# Computed formation energy and mean nearest-neighbour distance for crystals of space group I-42d

The table below collects the formation energy and mean nearest-neighbour distance for 12 crystals of space group I-42d, computed with PBEsol+D3 in SIESTA. Mean atomic mass is different: there is no calculation behind it, just the chemical formula.

```
crystal  formation energy (eV/atom)  mean atomic mass (u)  mean nearest-neighbour distance (Å)
CuSbN2                       0.3918                  53.3                               2.0380
CuAsN2                       0.2809                  41.6                               1.8976
CdGeP2                      −0.0946                  61.7                               2.3851
MgGeP2                      −0.2948                  39.7                               2.3834
GaCuSe2                     −0.4060                  72.8                               2.3879
CuPN2                       −0.4524                  30.6                               1.7604
MgCdTe2                     −0.5381                  98.0                               2.7810
AlAuS2                      −0.6806                  72.0                               2.3097
SiS2                        −0.8727                  30.7                               2.1495
AlAgS2                      −0.8773                  49.7                               2.3157
MgCdSe2                     −0.8993                  73.7                               2.5786
AlAgO2                      −1.9486                  41.7                               1.9182
```

- Of all the crystals here, MgCdTe2 gives the largest mean nearest-neighbour distance, 2.7810 Å, and CuPN2 the smallest mean nearest-neighbour distance, 1.7604 Å.
- There's a trend here: go to a higher mean atomic mass and the mean nearest-neighbour distance tends to be larger too.
- One exception is CuSbN2 against MgGeP2: CuSbN2 has the higher mean atomic mass (53.3 u against 39.7 u), yet its mean nearest-neighbour distance is smaller, 2.0380 Å against 2.3834 Å.
- If you put CuAsN2 next to SiS2, you see the tendency fail again. The mean atomic mass of CuAsN2 is higher (41.6 u against 30.7 u), but its mean nearest-neighbour distance (1.8976 Å) is smaller than that of SiS2 (2.1495 Å).
- Look at this series, where one element moves down its group and nothing else changes: CuPN2 1.7604 Å, CuAsN2 1.8976 Å, CuSbN2 2.0380 Å. The mean nearest-neighbour distance goes up every time.